The table below contains 11 crystals of four elements, together with their minimum direct gaps as calculated in VASP with LAK. Prior to the calculations, each crystal structure had been relaxed with r2SCAN. The mean atomic mass is given by the formula of each crystal and does not come from the calculations.

```
crystal              mean atomic mass (u)  minimum direct gap (eV)
NaP3H2O9 (P-1)                      17.46                    6.519
LuYAl2O6 (P2_1/c)                   41.38                    3.727
AlGaInN3 (P6_3mc)                   42.26                    1.671
Y3Sc2InN6 (P2/m)                    46.29                    1.186
Ba2LaNbO6 (C2/m)                    60.25                    3.852
Zr2TiPb3O9 (Cmmm)                   66.39                    3.189
Ga2In2AsP3 (R3m)                    67.12                    1.043
TaInPb2O6 (I4/m)                    80.62                    3.080
ZrHf2Pb3O9 (P4/mmm)                 80.92                    3.128
Ge4PbTe2Se3 (I4mm)                  98.98                    0.281
CsSnI2Br (P4/mmm)                  117.06                    0.551
```

Crystals with a higher mean atomic mass tend to have a smaller minimum direct gap. One exception concerns Zr2TiPb3O9 and AlGaInN3. The mean atomic mass is higher for Zr2TiPb3O9 (66.39 u) than for AlGaInN3 (42.26 u), while the minimum direct gap of Zr2TiPb3O9, at 3.189 eV, is larger than that of AlGaInN3, at 1.671 eV.

It should be borne in mind that such calculations do not establish whether every one of these crystals can be made. Some are known only on paper.